For 13 crystals of space group P-43m, the table reports the density and volume per atom. These are calculated values: VASP was used with PBE throughout. The mean atomic mass needs no calculation. It is given by the formula of each crystal.

```
crystal,density (g/cm³),volume per atom (Å³),mean atomic mass (u)
Tl4Te,7.50,41.87,189.0
Ge3PS4,2.32,33.70,47.1
Zn3CdTe4,5.47,31.07,102.4
Sr4O3,3.52,26.87,56.9
Ga3InAs4,5.14,25.19,78.0
Zn3CdSe4,5.17,25.08,78.1
Zn3CdS4,4.20,21.60,54.6
Li4NbBeP3,2.30,17.84,24.7
Cu4W,8.55,17.02,87.6
Mg4BrO3,2.98,15.66,28.1
Ta3N4,9.63,14.75,85.6
Si4C3,2.98,11.83,21.2
NbC4,5.02,9.32,28.2
```

The highest density in the table belongs to Ta3N4, at 9.63 g/cm³. The lowest belongs to Li4NbBeP3, at 2.30 g/cm³. Crystals with a higher density mostly have a higher mean atomic mass as well, though not in every case.

Ta3N4 and Tl4Te go against this tendency. The density of Ta3N4 (9.63 g/cm³) is higher than that of Tl4Te (7.50 g/cm³), yet its mean atomic mass (85.6 u) is lower than the mean atomic mass of Tl4Te (189.0 u). In Tl4Te the volume per atom is 41.87 Å³, while in Ta3N4 it is 14.75 Å³. This larger volume is why Tl4Te is the less dense of the two, despite its heavier atoms. Consider Zn3CdS4 4.20 g/cm³, Zn3CdSe4 5.17 g/cm³, Zn3CdTe4 5.47 g/cm³. Here a single element moves down its group, and the density goes up with every step.